Computed elastic constant C11, elastic constant C33 and mean nearest-neighbour distance for a set of crystals of space group R3m

The table below lists the elastic constant C11, elastic constant C33 and mean nearest-neighbour distance of 9 crystals of space group R3m, as calculated with Stillinger-Weber in LAMMPS 22 Jul 2025.

| crystal | C11 (GPa) | C33 (GPa) | mean nearest-neighbour distance (Å) |
|---|---|---|---|
| Hg5Te4Se | 66.2 | 68.3 | 2.7448 |
| Hg5Te3Se2 | 68.8 | 71.2 | 2.6982 |
| Cd3HgTe3S | 76.7 | 81.0 | 2.6561 |
| Hg7Se3S4 | 91.5 | 95.4 | 2.5595 |
| Zn2Cd3Se2S3 | 120.8 | 127.3 | 2.4450 |
| ZnCdSeS | 119.7 | 128.6 | 2.4268 |
| Zn3Cd5SeS7 | 129.3 | 131.9 | 2.4318 |
| Zn4HgSe2S3 | 110.1 | 132.7 | 2.4011 |
| Zn4CdTeS4 | 170.3 | 132.9 | 2.3981 |

For most pairs of crystals in the table, the one whose elastic constant C33 is higher has the smaller mean nearest-neighbour distance. One exception is Zn3Cd5SeS7 compared with ZnCdSeS. Although the elastic constant C33 of Zn3Cd5SeS7 is higher, at 131.9 GPa against 128.6 GPa, its mean nearest-neighbour distance of 2.4318 Å is larger than the 2.4268 Å of ZnCdSeS. Looking at the mean nearest-neighbour distance column, Hg5Te4Se stands at the top with 2.7448 Å, whereas Zn4CdTeS4, at 2.3981 Å, has the smallest mean nearest-neighbour distance of the table.